Crystals with the Heusler structure: elastic constant C12, lattice parameter a and Drude plasma energy

Each row gives elastic constant C12, lattice parameter a and Drude plasma energy for one of 12 crystals with the Heusler structure. The values come from PBE calculations in VASP.

| crystal | C12 (GPa) | a (Å) | Drude plasma energy (eV) |
|---|---|---|---|
| AlRu2Mo | 205 | 6.1148 | 3.667 |
| CuRh2Sn | 156 | 6.2179 | 4.847 |
| MgScAg2 | 63 | 6.7634 | 5.190 |
| Al2CoRu | 125 | 5.8692 | 5.590 |
| ScInPd2 | 106 | 6.5887 | 5.652 |
| MnNi2Sn | 133 | 6.0591 | 5.673 |
| Ru2SiGe | 127 | 5.9770 | 6.054 |
| FeCo2Si | 178 | 5.6188 | 6.136 |
| CdAg2Ge | 75 | 6.7663 | 6.433 |
| MgAlAg2 | 73 | 6.5217 | 7.461 |
| MgCdAg2 | 68 | 6.7169 | 8.493 |
| CuHg2Sn | 56 | 7.0979 | 8.871 |

The elastic constant C12 ranges from 56 GPa for CuHg2Sn to 205 GPa for AlRu2Mo. A larger lattice parameter a tends to go with a lower elastic constant C12. This is a tendency, not a strict rule. Compare AlRu2Mo with Al2CoRu. The lattice parameter a is 6.1148 Å for AlRu2Mo and 5.8692 Å for Al2CoRu. The elastic constant C12 is 205 GPa for AlRu2Mo and 125 GPa for Al2CoRu, so AlRu2Mo has the higher elastic constant C12 despite its larger lattice parameter a. Another case is CuRh2Sn compared with Ru2SiGe. CuRh2Sn has the larger lattice parameter a of the two, 6.2179 Å, while Ru2SiGe has 5.9770 Å. However, the elastic constant C12 of CuRh2Sn is 156 GPa, which is higher than the value for Ru2SiGe, 127 GPa. The lattice parameter a is 6.1148 Å for AlRu2Mo and 6.0591 Å for MnNi2Sn, almost equal. The elastic constant C12, however, is 205 GPa and 133 GPa.